**Calculated volume per atom, Poisson's ratio and transverse speed of sound for crystals of space group Imm2**

For this report, 8 crystals of space group Imm2 were studied. Their volume per atom, Poisson's ratio and transverse speed of sound, as calculated with PET-OMat-S in UPET 0.3.1, are shown in the table.

```
crystal      volume per atom (Å³)  Poisson's ratio  transverse speed of sound (km/s)
SrEuSiGe3                   24.26             0.30                               2.0
TiWO4                       18.91             0.40                               2.4
Zn3SeS2                     21.28             0.29                               2.7
ZrVN2                       10.59             0.24                               4.8
ZnCd2Hg2S5                  25.18             0.35                               1.8
ZnCd2Hg2Te5                 35.13             0.31                               1.5
ZnCd2Hg2Se5                 28.92             0.34                               1.6
TiSnP2N6                    13.58             0.31                               4.3
```

Of the crystals in the table, ZrVN2 has the highest transverse speed of sound, at 4.8 km/s, and ZnCd2Hg2Te5 has the lowest transverse speed of sound, at 1.5 km/s. Crystals with a higher transverse speed of sound mostly have a smaller volume per atom, although this is a tendency and not a strict rule. Zn3SeS2 and TiWO4 go against this tendency. Zn3SeS2 has the higher transverse speed of sound of the two (2.7 km/s against 2.4 km/s), but its volume per atom (21.28 Å³) is larger than that of TiWO4 (18.91 Å³). The series ZnCd2Hg2S5 1.8 km/s, ZnCd2Hg2Se5 1.6 km/s, ZnCd2Hg2Te5 1.5 km/s changes only one element, which moves down a group of the periodic table. The transverse speed of sound decreases at each step. A mean transverse speed of sound of 1.6 km/s is found for the 3 crystals that contain cadmium, while the other crystals have a mean of 3.2 km/s.